The table holds calculated shear modulus, elastic constant C33, mean nearest-neighbour distance and minimum direct gap for 12 crystals that contain indium. All runs used r2SCAN in VASP 6.6.1.

| crystal | shear modulus (GPa) | C33 (GPa) | mean nearest-neighbour distance (Å) | minimum direct gap (eV) |
|---|---|---|---|---|
| YSc2InN4 (R-3m) | 123 | 382.34 | 2.302 | 1.96 |
| AlIn2P3 (P3m1) | 39 | 145.70 | 2.454 | 1.69 |
| In2CdTe4 (I-4) | 14 | 38.25 | 2.822 | 1.33 |
| AlInAs2 (I-42d) | 37 | 99.22 | 2.505 | 1.30 |
| InTlSe2 (I4/mcm) | 14 | 80.32 | 2.831 | 1.04 |
| GaInAg2S4 (I-42m) | 18 | 87.25 | 2.383 | 0.86 |
| Sc3InN4 (P4/mmm) | 144 | 356.65 | 2.245 | 0.73 |
| AgInTe2 (I-42d) | 14 | 52.42 | 2.801 | 0.53 |
| InAgSe2 (I-42d) | 14 | 60.47 | 2.621 | 0.37 |
| AlIn4Sb5 (I-4m2) | 24 | 67.05 | 2.794 | 0.36 |
| GaIn5N6 (P31m) | 64 | 252.01 | 2.073 | 0.30 |
| GaIn5As6 (P31m) | 31 | 122.14 | 2.565 | 0.18 |

Averaged over the 3 crystals that contain nitrogen, the shear modulus is 110 GPa, against 23 GPa for the rest. Where the shear modulus is higher, the elastic constant C33 is usually higher too. I note an exception in AlInAs2 and GaIn5As6. The shear modulus is 37 GPa for AlInAs2 and 31 GPa for GaIn5As6, and the elastic constant C33 is 99.22 GPa and 122.14 GPa, so the elastic constant C33 of AlInAs2 is lower.